**Films with (010) faces: calculated mean nearest-neighbour distance, ionisation energy and band gap**

The following table summarizes calculated mean nearest-neighbour distance, ionisation energy and band gap for 6 films with (010) faces. The calculations employed PW91 as implemented in SIESTA 5.4.2.

| crystal | crystal structure | film | mean nearest-neighbour distance (Å) | ionisation energy (eV) | band gap (eV) |
|---|---|---|---|---|---|
| YTaO4(010) | P2/c | 10.8 Å | 1.969 | 7.390 | 4.09 |
| TaInO4(010) | P2/c | 5.8 Å | 1.951 | 7.180 | 2.61 |
| Au2O3(010) | Fdd2 | 13.0 Å | 2.013 | 6.480 | 0.16 |
| CuSbS2(010) | Pnma | 9.6 Å | 2.335 | 4.990 | 0.65 |
| GaIn2Sb3(010) | Imm2 | 13.8 Å | 2.775 | 4.351 | 0.27 |
| BaSbBr(010) | Fdd2 | 5.1 Å | 2.992 | 3.455 | 0.77 |

Among the crystals considered, YTaO4(010) has the highest ionisation energy (7.390 eV), while BaSbBr(010) has the lowest (3.455 eV). Crystals with a higher ionisation energy tend to have a smaller mean nearest-neighbour distance. A counterexample is given by YTaO4(010) and TaInO4(010). With an ionisation energy of 7.390 eV, YTaO4(010) exceeds TaInO4(010) (7.180 eV) in this respect, but its mean nearest-neighbour distance, 1.969 Å, is larger than the 1.951 Å found for TaInO4(010). The 3 crystals that contain oxygen have a mean ionisation energy of 7.017 eV, compared with 4.265 eV for the remaining entries.